## Density of states near the Fermi level and defect formation energy across point defects in crystals that contain copper

The table below lists 7 point defects in crystals that contain copper with their density of states near the Fermi level and defect formation energy, all calculated with r2SCAN in VASP.

\begin{tabular}{lrrrr}
\hline
crystal & crystal structure & defect & DOS within 0.4 eV of the Fermi level (states/eV per atom) & defect formation energy (eV) \\
\hline
Cu8Ag3AuSn4 & Cm & Au-on-Ag antisite (next to 2 Ag, 1 Au, 5 Cu and 4 Sn), cell of 32 atoms & 0.274 & -0.22 \\
MgCuSi & P-62m & Si vacancy (next to 6 Cu and 3 Mg), cell of 26 atoms & 0.345 & 0.33 \\
In4CuAg & I422 & Cu vacancy, cell of 23 atoms & 0.398 & 0.24 \\
MgCuSn & half-Heusler & B interstitial, cell of 25 atoms & 0.285 & 2.96 \\
ScInCu & P6\_3/mmc & Sc interstitial, cell of 37 atoms & 0.621 & 1.41 \\
SrCuSb & P6\_3/mmc & Sr vacancy, cell of 23 atoms & 0.295 & 3.64 \\
YCu5 & P6/mmm & Y vacancy, cell of 35 atoms & 0.460 & 1.99 \\
\hline
\end{tabular}

The Sc interstitial in ScInCu has the highest density of states near the Fermi level in the table at 0.621 states/eV per atom, and the Au-on-Ag antisite in Cu8Ag3AuSn4 the lowest density of states near the Fermi level at 0.274 states/eV per atom. I could not find a consistent link between the defect formation energy and the density of states near the Fermi level in these data. The defect energies are for neutral defects, with atoms exchanged against the pure elements.